Calculated Young's modulus and elastic constant C12 for elemental crystals

Below are 10 elemental crystals. For each, the Young's modulus and elastic constant C12 were calculated with SevenNet-0, using SevenNet 0.13.0.

| crystal | Young's modulus (GPa) | C12 (GPa) |
|---|---|---|
| Rh (fcc) | 174 | 228.9 |
| Ti (bcc) | 21 | 91.7 |
| Ag (fcc) | 45 | 84.4 |
| Si (diamond) | 131 | 69.8 |
| Al (P6_3/mmc) | 62 | 64.9 |
| Ge (diamond) | 32 | 34.2 |
| Sn (diamond) | 32 | 30.1 |
| Bi (Pm-3m) | 53 | 9.4 |
| Sn (Pm-3m) | 46 | 7.6 |
| As (Pm-3m) | 120 | -5.0 |

The Young's modulus spans a range from 21 GPa for Ti to 174 GPa for Rh. Knowing the elastic constant C12 of a crystal in this table does not tell us much about its Young's modulus.